## Gap between filled and empty levels and change in volume per atom across selenium-doped crystals

The table below covers 11 selenium-doped crystals and gives the gap between filled and empty levels and change in volume per atom of each. PBE+D3(BJ) calculations in VASP supply every value.

| crystal | crystal structure | defect | gap between filled and empty levels (eV) | change in volume (%) |
|---|---|---|---|---|
| WMoS4 | P-6m2 | Se-doped, cell of 24 atoms | 0.794 | 0.945 |
| ZrS2 | CdI2 type | Se-doped, cell of 27 atoms | 0.602 | 0.765 |
| SbSBr | Pnma | Se-doped, cell of 24 atoms | 1.560 | 1.102 |
| BiSbTe2 | P3m1 | Se-doped, cell of 36 atoms | 0.000 | −0.786 |
| BiSbTe2S | R3m | Se-doped, cell of 35 atoms | 0.175 | 0.536 |
| TiSnS4 | P-3m1 | Se-doped, cell of 24 atoms | 0.297 | 0.901 |
| Sb2S3 | R-3m | Se-doped, cell of 35 atoms | 0.186 | 0.587 |
| HgS | P3_221 | Se-doped, cell of 24 atoms | 1.152 | 0.834 |
| BiSb5Te6 | P3m1 | Se-doped, cell of 36 atoms | 0.073 | −0.724 |
| ZrPCl | P3m1 | Se-doped, +0.8% biaxial strain in the (0001) plane, cell of 27 atoms | 0.000 | −1.280 |
| NbCl4 | C2/m | Se-doped, cell of 30 atoms | 0.191 | 0.982 |

As a rule, though not without exceptions, the gap between filled and empty levels is larger where the change in volume per atom is larger. Compare Se-doped NbCl4 with Se-doped HgS: Se-doped NbCl4 has a larger change in volume per atom (0.982 % against 0.834 %), and still its gap between filled and empty levels is smaller (0.191 eV against 1.152 eV). Averaged over the 7 crystals that contain sulfur, the change in volume per atom comes to 0.810 %. The other crystals give a mean of −0.452 %. Se-doped ZrPCl shows the smallest change in volume per atom (−1.280 %), while Se-doped SbSBr shows the largest (1.102 %).